Here are the calculated minimum optical phonon frequency and Young's modulus of 10 crystals that contain silver. Method: PBE, run in GPAW.

| crystal | min. optical phonon at Γ (cm⁻¹) | Young's modulus (GPa) |
|---|---|---|
| ZnAg3 (Cu3Au type) | 93.48 | 73.4 |
| AgAu (P4/mmm) | 91.32 | 75.3 |
| Zn2AgAu (Heusler) | 90.71 | 62.5 |
| NaAgCl2 (P4/mmm) | 49.45 | 30.2 |
| KIn2AgSe2 (P-3m1) | 43.72 | 39.1 |
| Na3Ag2Cl5 (C2/m) | 40.98 | 27.5 |
| Li2AgSb (Cmcm) | 29.51 | 47.7 |
| NaAgS (Pnma) | 26.88 | 24.7 |
| Ag2Hg (P6/mmm) | -46.76 | 29.7 |
| Li2Ag (P6/mmm) | -95.20 | 35.8 |

The Young's modulus is highest for AgAu, with 75.3 GPa, and lowest for NaAgS, with 24.7 GPa. Where the minimum optical phonon frequency is higher, the Young's modulus is usually higher too. NaAgCl2 is an exception. Its minimum optical phonon frequency is higher than that of Li2AgSb (49.45 cm⁻¹ against 29.51 cm⁻¹), but its Young's modulus is lower (30.2 GPa against 47.7 GPa). Na3Ag2Cl5 and Li2Ag are also an exception. Na3Ag2Cl5 has the higher minimum optical phonon frequency (40.98 cm⁻¹ against -95.20 cm⁻¹), but its Young's modulus is lower: 27.5 GPa against 35.8 GPa. The mean Young's modulus is 27.5 GPa for the 3 crystals that contain sodium and 51.9 GPa for the rest. Read negative frequencies in the table as imaginary ones. If one occurs, the structure is not stable in this form.